Table of density, density of states near the Fermi level and mean nearest-neighbour distance for crystals that contain titanium

Using GPAW 26.7.0 and r2SCAN, the density, density of states near the Fermi level and mean nearest-neighbour distance were calculated for 13 crystals that contain titanium, as listed in the table below. Unlike the other columns, the mean atomic mass is not computed but simply read off from the formula.

```
crystal     structure  density (g/cm³)  mean atomic mass (u)  DOS within 0.2 eV of the Fermi level (states/eV per atom)  mean nearest-neighbour distance (Å)
TiRuCN         P6_3mc             6.80                    44                                                        0.4                                 1.99
TiRuCN           P3m1             7.24                    44                                                        0.5                                 2.04
Sr2TiIrO6      P4/mmm             7.02                    51                                                        0.4                                 2.11
Ti2Ta3C5         C2/m            10.78                    70                                                        0.3                                 2.19
Ti3WSi4            Pm             6.30                    55                                                        0.5                                 2.46
Ti3IrSi4           Pm             6.47                    56                                                        0.5                                 2.48
TiNi3      Cu3Au type             8.14                    56                                                        0.4                                 2.53
TiVGe4           F222             7.12                    65                                                        0.4                                 2.59
TiGe2            Fddd             6.78                    64                                                        0.3                                 2.62
TiOs        CsCl type            13.49                   119                                                        0.2                                 2.67
TiMo7            C2/m             9.55                    90                                                        0.5                                 2.71
TiMo7            P2/m             9.53                    90                                                        0.5                                 2.71
TiCd             R-3m             7.12                    80                                                        0.8                                 2.93
```

- A larger mean nearest-neighbour distance tends to come with a higher mean atomic mass in this table.
- TiNi3 does not fit this tendency. Its mean nearest-neighbour distance is larger than that of Ti2Ta3C5 (2.53 Å against 2.19 Å), yet its mean atomic mass is lower (56 u against 70 u).
- The mean nearest-neighbour distance ranges from 1.99 Å for TiRuCN (P6_3mc) up to 2.93 Å for TiCd.